# Films that contain oxygen: density of states near the Fermi level and maximum atomic spin moment

This table gives calculated density of states near the Fermi level and maximum atomic spin moment for 9 films that contain oxygen. All values come from PBEsol calculations that we run in SIESTA. The calculations use crystal structures that we relax beforehand with r2SCAN.

| crystal | crystal structure | film | DOS within 0.2 eV of the Fermi level (states/eV per atom) | max. spin moment of an atom (μB) |
|---|---|---|---|---|
| Sr2VO4(001) | I4/mmm | 18.8 Å | 0.3 | 0.8 |
| Sr2FeO3(001) | Immm | 12.4 Å | 0.5 | 2.8 |
| TiRuO4(010) | Cmmm | 6.6 Å | 0.7 | 0.7 |
| La2CoCuO6(11-20) | R-3 | 5.5 Å | 0.4 | 1.9 |
| VO2(101) | P4_2/mnm | 7.2 Å | 0.3 | 1.6 |
| TiFeO3(0001) | R-3 | 9.2 Å | 0.5 | 3.6 |
| NaNiO2(100) | C2/m | 7.5 Å | 0.4 | 0.6 |
| Ba2FeBiO6(110) | Fm-3m | 11.7 Å | 0.1 | 2.6 |
| NbCrO4(100) | I-4m2 | 5.8 Å | 0.3 | 2.6 |

TiFeO3(0001) has the largest maximum atomic spin moment in the table (3.6 μB), and NaNiO2(100) has the smallest maximum atomic spin moment (0.6 μB). Sorting the crystals by maximum atomic spin moment does not bring the density of states near the Fermi level into any clear order. Averaged over the 3 crystals that contain iron, the maximum atomic spin moment is 3.0 μB. For the remaining crystals, the mean is 1.4 μB.